Calculations with MS1 in VASP give the formation energy and volume per atom for the 7 crystals that contain strontium in the table below.

```
crystal    structure  formation energy (eV/atom)  volume per atom (Å³)
SrGa2Au3      P6/mmm                      -0.578                20.212
Sr6Si2SO        C2/m                      -1.154                30.136
Sr3SiO          Imma                      -1.355                26.064
BaSrBi2O6         Cm                      -1.881                16.386
BaSrZn2O4       Amm2                      -2.116                14.947
BaSrSb2O6         Cm                      -2.121                15.018
SrZnO2          Cmcm                      -2.144                14.102
```

The volume per atom is largest for Sr6Si2SO, at 30.136 Å³, and smallest for SrZnO2, at 14.102 Å³. Crystals with a higher formation energy mostly have a larger volume per atom as well. One exception: SrGa2Au3 has a higher formation energy than Sr6Si2SO (-0.578 eV/atom against -1.154 eV/atom), while its volume per atom is smaller (20.212 Å³ against 30.136 Å³). Splitting the table in two, we find a mean volume per atom of 15.450 Å³ for the 3 crystals that contain barium and of 22.628 Å³ for the rest.